### Longitudinal speed of sound and elastic constant C12 for a set of crystals of four elements

The table below lists the longitudinal speed of sound and elastic constant C12 of 7 crystals of four elements. All values were calculated with PET-OMat-S in UPET 0.3.1.

<table>
<tr><th>crystal</th><th>longitudinal speed of sound (km/s)</th><th>C12 (GPa)</th></tr>
<tr><td>Nb3VWC5 (R3m)</td><td>7.62</td><td>178.49</td></tr>
<tr><td>Zn6Te3Se2S (P3m1)</td><td>3.95</td><td>32.57</td></tr>
<tr><td>K2CuPbBr6 (Fm-3m)</td><td>2.82</td><td>20.37</td></tr>
<tr><td>Mn2GaAgSe4 (I-42m)</td><td>3.80</td><td>44.30</td></tr>
<tr><td>HfWMoC2 (R3m)</td><td>5.59</td><td>122.63</td></tr>
<tr><td>NbNiRuSi2 (I-4m2)</td><td>6.14</td><td>161.51</td></tr>
<tr><td>Pb4TeSeS2 (P3m1)</td><td>2.54</td><td>37.23</td></tr>
</table>

A higher longitudinal speed of sound usually goes together with a higher elastic constant C12 in this table. The tendency does not hold for Zn6Te3Se2S and Mn2GaAgSe4. Of the two, Zn6Te3Se2S has the higher longitudinal speed of sound, at 3.95 km/s compared with 3.80 km/s. Its elastic constant C12, however, is lower: 32.57 GPa compared with 44.30 GPa. The longitudinal speed of sound ranges from 2.54 km/s for Pb4TeSeS2 to 7.62 km/s for Nb3VWC5.